# Films with (001) faces that contain iron: surface energy and mean nearest-neighbour distance

Here are 10 films with (001) faces that contain iron. Their surface energy and mean nearest-neighbour distance were calculated with MEAM in LAMMPS.

```
crystal        crystal structure    film  surface energy (J/m²)  mean nearest-neighbour distance (Å)
Fe2Ni(001)                I4/mmm   5.5 Å                  2.475                               2.5231
FeNi2(001)                I4/mmm  15.9 Å                  2.095                               2.4741
Fe4Co(001)                I4/mmm  21.4 Å                  2.522                               2.4692
Fe3Ni2(001)                 Immm  13.3 Å                  2.186                               2.4616
Fe2Co3(001)               I4/mmm  21.2 Å                  2.744                               2.4467
FeCo4(001)                  Immm  12.6 Å                  2.058                               2.4414
Fe2Co(001)                  Fmmm  12.1 Å                  2.405                               2.4369
FeCo(001)                   Imma   7.9 Å                  2.461                               2.4300
MnFe2Co2(001)               C2/m   8.9 Å                  2.176                               2.3947
Fe(001)                    Fd-3m   4.4 Å                  2.374                               2.3630
```

At 2.5231 Å, the mean nearest-neighbour distance of Fe2Ni(001) is the largest here. The mean nearest-neighbour distance of Fe(001), 2.3630 Å, is the smallest. Sorting by the surface energy does not sort the mean nearest-neighbour distance in any clear way.